Elastic constant C13 and shear modulus in a set of crystals that contain germanium

The following table gives calculated values for the elastic constant C13 and shear modulus of 11 crystals that contain germanium. All values come from PET-OMat-S+D3(BJ) calculations performed in UPET.

\begin{tabular}{lrr}
\hline
crystal & C13 (GPa) & shear modulus (GPa) \\
\hline
Cu2GeCl6 (R-3) & 2 & 14 \\
GeO2 (P4\_12\_12) & 14 & 22 \\
GeSeS (P6\_3mc) & 15 & 21 \\
Ge2Sn2SeS7 (P3m1) & 16 & 19 \\
GeSnSe3S (P3m1) & 16 & 19 \\
Ge3SeS5 (P3m1) & 17 & 20 \\
ZnGeN2 (R3m) & 72 & 79 \\
Ge5SnN8 (R-3m) & 75 & 151 \\
SiGeSn4C4 (I-4) & 77 & 77 \\
Si3Ge3N8 (R-3m) & 82 & 208 \\
ZrGe5N8 (R-3m) & 95 & 140 \\
\hline
\end{tabular}

A higher elastic constant C13 is usually accompanied by a higher shear modulus in this table. Not every pair follows the trend. Ge2Sn2SeS7, whose elastic constant C13 is higher than that of GeO2 (16 GPa versus 14 GPa), has a shear modulus of 19 GPa, which is lower than the 22 GPa found for GeO2.